# Calculated maximum atomic spin moment and maximum gap near the Fermi level of point defects in crystals that contain indium

The maximum atomic spin moment and maximum gap near the Fermi level of 11 point defects in crystals that contain indium were calculated with LAK in VASP, and the results are collected in the following table. The crystal structures used here had been relaxed beforehand with another method, PBEsol.

| crystal | crystal structure | defect | max. spin moment of an atom (μB) | max. gap near the Fermi level (eV) |
|---|---|---|---|---|
| ZnIn2S4 | spinel | Zn-on-In antisite, cell of 28 atoms | 0.1 | 2.23 |
| InTlSe2 | I4/mcm | 25% Mg | 0.1 | 0.40 |
| Sc2InN3 | C2/m | 25% Pb | 0.2 | 1.03 |
| Al3InO6 | R3 | Pb-doped, cell of 40 atoms | 0.2 | 1.96 |
| AlGa2InO6 | R3 | Al vacancy, cell of 39 atoms | 0.3 | 3.29 |
| InF3 | R-3c | Pb-doped, −1.5% biaxial strain in the (0001) plane, cell of 32 atoms | 0.4 | 2.45 |
| Al2GaInO6 | R3 | Al vacancy (site 1 of 2), cell of 39 atoms | 0.4 | 3.61 |
| Ga2InN3 | I-4m2 | In vacancy, cell of 29 atoms | 0.5 | 0.53 |
| ScAl2InO6 | R3 | Sc vacancy, cell of 39 atoms | 0.5 | 3.58 |
| InGaZnO4 | R3m | In vacancy, cell of 27 atoms | 0.5 | 2.01 |
| ScInCu2O4 | R-3m | Cu-on-Sc antisite, cell of 32 atoms | 0.8 | 0.71 |

- If we compare the maximum atomic spin moment with the maximum gap near the Fermi level, no clear pattern emerges from these crystals.
- Of all the crystals in the table, the Al vacancy in Al2GaInO6 has the largest maximum gap near the Fermi level, 3.61 eV, and InTlSe2 with 25% Mg the smallest, 0.40 eV.
- Among the crystals, 4 contain aluminium. Their mean maximum gap near the Fermi level is 3.11 eV, against 1.34 eV for the others.